Table of crystals that contain magnesium with band gaps

I computed band gaps for 14 crystals that contain magnesium with HSEsol, using the unnamed plane-wave code. The results are in the table. The geometries come from an earlier PBEsol relaxation. I took the mean atomic mass from the formula, not from the calculations.

```
crystal,band gap (eV),mean atomic mass (u)
MgO (rock salt),6.42,20.2
Mg5Zn2O7 (C2/m),4.75,26.0
Mg3Zn2O5 (I4/mmm),3.99,28.4
MgZnO2 (Pmn2_1),3.38,30.4
Mg2Zn2CdS5 (R3m),2.81,45.2
MgCdSeS (Pmm2),2.54,61.9
Mg3Zn2CdTe6 (P31m),2.20,90.1
MgSnP2 (I-42d),2.05,51.2
Mg3Zn2S5 (I4/mmm),1.63,36.4
NaMgP (P6_3mc),1.46,26.1
MgCd5Te3Se3 (P3m1),1.16,100.5
MgPb5Te3Se3 (P3m1),1.09,140.0
MgCoHg2O4 (Cm),0.00,68.6
MgHg5Te3Se3 (P3m1),0.00,137.2
```

Mean band gap: 3.71 eV for the 5 crystals that contain oxygen, 1.66 eV for the rest. The band gap and the mean atomic mass tend to move in opposite directions here. Compare Mg2Zn2CdS5 and NaMgP. The band gap of Mg2Zn2CdS5 is larger (2.81 eV against 1.46 eV), but its mean atomic mass, 45.2 u, is higher than that of NaMgP, 26.1 u.